I calculated the density, elastic constant C12 and Poisson's ratio of 10 crystals of space group P4/nmm with PBEsol, running the unnamed code, and set out the values in the table below.

```
crystal   density (g/cm³)  C12 (GPa)  Poisson's ratio
TaSN                 10.0      204.1           0.3471
ThSb2                 9.2       77.2           0.3247
ThCu2Ge2              9.8       81.9           0.3155
ThAs2                 9.1       84.0           0.3034
LiAlSi                2.0       44.6           0.2916
ThSbS                 8.9       93.1           0.2764
ZrCoBC                6.9      171.6           0.2699
NaZnAs                4.5       15.2           0.2642
HfSiS                 8.2       94.5           0.2235
NaMnP                 3.7       73.0           0.2174
```

By and large, Poisson's ratio and density move in the same direction in this table. I note an exception in LiAlSi and HfSiS. Although LiAlSi has a higher Poisson's ratio (0.2916) than HfSiS (0.2235), its density of 2.0 g/cm³ is lower than the 8.2 g/cm³ found for HfSiS. Among the crystals that contain thorium, of which there are 4, the Poisson's ratio averages 0.3050, while among the rest it averages 0.2690.